The table below gives the bulk modulus, effective electron mass, effective hole mass and minimum direct gap for 7 crystals that contain lithium. All values were obtained from LDA calculations carried out in SIESTA.

| crystal | structure | bulk modulus (GPa) | electron mass (mₑ) | hole mass (mₑ) | minimum direct gap (eV) |
|---|---|---|---|---|---|
| LiAuS2 | Pnnm | 52.8 | 0.7 | 1.1 | 1.098 |
| LiGaS2 | P3m1 | 48.3 | 0.2 | 0.8 | 0.645 |
| LiInS2 | P3m1 | 41.7 | 0.2 | 0.7 | 0.611 |
| Na2Li2TeSe | R3m | 28.7 | 0.3 | 0.6 | 2.181 |
| NaLi5As2 | P3m1 | 36.9 | 0.3 | 0.5 | 1.385 |
| NaLi5Sb2 | P3m1 | 29.6 | 0.3 | 0.4 | 1.525 |
| LiAu3O2 | R-3m | 116.8 | 0.6 | 0.2 | 1.092 |

The bulk modulus ranges from 28.7 GPa for Na2Li2TeSe to 116.8 GPa for LiAu3O2. The bulk modulus and the minimum direct gap are inversely correlated: where the bulk modulus is higher, the minimum direct gap is usually smaller. This trend is not without exceptions. LiAuS2 has a higher bulk modulus than LiInS2 (52.8 GPa against 41.7 GPa), yet its minimum direct gap is larger (1.098 eV against 0.611 eV). Separating the 3 crystals that contain sodium from the rest gives mean values of the bulk modulus of 31.7 GPa and 64.9 GPa, respectively.